**Table of elastic constant C44, elastic constant C13, bulk modulus and maximum zone-centre phonon frequency without LO shift for crystals that contain gadolinium**

This table gives calculated elastic constant C44, elastic constant C13, bulk modulus and maximum zone-centre phonon frequency without LO shift for 15 crystals that contain gadolinium. The method is SevenNet-0, and the program is SevenNet.

```
crystal     structure  C44 (GPa)  C13 (GPa)  bulk modulus (GPa)  max. phonon at Γ, no LO shift (cm⁻¹)
SrGdCu10       P6/mmm       34.8         75                96.4                                270.18
GdGaO3            R3c       60.4         75               130.5                                646.39
GdLuO3           P3m1       69.3         99               144.8                                506.82
GdScTe2          R-3m       44.2         52                58.8                                200.42
LaGdO3           P3m1       53.0         79               117.1                                447.36
GdMn2AlAs        I4mm       38.3         65                88.3                                345.35
NaGdSeS           R3m       16.9         22                38.0                                228.40
LaGdP2O8        I-4m2       45.7         86               115.6                               1009.56
Ce2GdO3         P-3m1       79.2        138               166.3                                394.38
Gd2GaAu2As      P-6m2       19.6         68                90.9                                176.97
LaGdAs2O8       I-4m2       39.7         83               111.8                                818.94
Gd2GaAu2P       P-6m2       21.6         76               100.2                                236.74
Gd2AuSb4        P-4m2       10.1         54                65.4                                151.74
GdYN2          P4/mmm       84.8         92               147.9                                354.73
Gd2GaAu2Sb      P-6m2       18.4         61                72.8                                179.11
```

LaGdP2O8 has the highest maximum zone-centre phonon frequency without LO shift in the table, 1009.56 cm⁻¹, and Gd2AuSb4 has the lowest, at 151.74 cm⁻¹. There is a tendency for the maximum zone-centre phonon frequency without LO shift to be higher in crystals whose elastic constant C13 is higher.

Ce2GdO3 and LaGdAs2O8 go against the tendency. With 138 GPa against 83 GPa, the elastic constant C13 of Ce2GdO3 is higher, while its maximum zone-centre phonon frequency without LO shift, 394.38 cm⁻¹, is lower than that of LaGdAs2O8, 818.94 cm⁻¹. The 3 crystals that contain lanthanum have a mean maximum zone-centre phonon frequency without LO shift of 758.62 cm⁻¹, the others one of 307.60 cm⁻¹. In the series Gd2GaAu2P 236.74 cm⁻¹, Gd2GaAu2As 176.97 cm⁻¹, Gd2GaAu2Sb 179.11 cm⁻¹, only one element changes, moving down its group, yet the maximum zone-centre phonon frequency without LO shift goes up at some steps and down at others. With almost equal elastic constants C13 (75 GPa and 76 GPa), GdGaO3 and Gd2GaAu2P still differ clearly in maximum zone-centre phonon frequency without LO shift, at 646.39 cm⁻¹ and 236.74 cm⁻¹.